## How point defects in crystals that contain nickel compare: defect formation energy and maximum shift of a host atom

Below are calculated defect formation energy and maximum shift of a host atom for 15 point defects in crystals that contain nickel. The calculations used SevenNet-0 and ran in SevenNet.

\begin{tabular}{lrrrr}
\hline
crystal & crystal structure & defect & defect formation energy (eV) & max. shift of a host atom (Å) \\
\hline
Co3NiSi8 & Cmmm & Si-on-Co antisite (site 1 of 2), cell of 24 atoms & 2.5 & 0.13 \\
MnNi3 & Cu3Au type & Mn vacancy, cell of 31 atoms & 1.7 & 0.01 \\
YNi2B2C & I4/mmm & Ni vacancy, cell of 29 atoms & 1.6 & 0.12 \\
Y2AlGaNi8 & Cmmm & Al-on-Y antisite, cell of 36 atoms & 1.5 & 0.31 \\
NiSb2 & Pnnm & Sb interstitial, cell of 25 atoms & 1.5 & 2.23 \\
NiRu & R-3m & Ni vacancy, cell of 31 atoms & 1.4 & 0.04 \\
Co3NiSi4 & R3 & Si vacancy (next to 6 Co, 1 Ni and 6 Si), cell of 31 atoms & 1.2 & 0.12 \\
NiSi & P2\_13 & Ni vacancy, cell of 31 atoms & 0.8 & 0.19 \\
MnFeCo3Ni3 & R-3m & Co-on-Fe antisite, cell of 32 atoms & 0.3 & 0.02 \\
ZnNiCu2 & P4/mmm & Zn-on-Ni antisite, cell of 32 atoms & 0.1 & 0.06 \\
NiCu & R-3m & H interstitial, cell of 33 atoms & 0.0 & 0.07 \\
Ni & fcc & H interstitial, cell of 28 atoms & -0.1 & 0.03 \\
FeNi4 & I4/m & Fe-on-Ni antisite, cell of 30 atoms & -0.1 & 0.02 \\
FeNiP & P-62m & Fe-on-Ni antisite, cell of 27 atoms & -0.2 & 0.12 \\
CoNi3MoSi7 & R3m & Mo-on-Si antisite (site 7 of 7), cell of 36 atoms & -0.4 & 0.26 \\
\hline
\end{tabular}

The maximum shift of a host atom and the defect formation energy vary here without a clear connection. The 3 crystals that contain iron have a mean defect formation energy of 0.0 eV. The others average 1.0 eV. The Si-on-Co antisite in Co3NiSi8 has the highest defect formation energy in the table, at 2.5 eV. The Mo-on-Si antisite in CoNi3MoSi7 has the lowest, at -0.4 eV.

The defect energies refer to the pure elements as the source and sink of atoms. The defects themselves are neutral.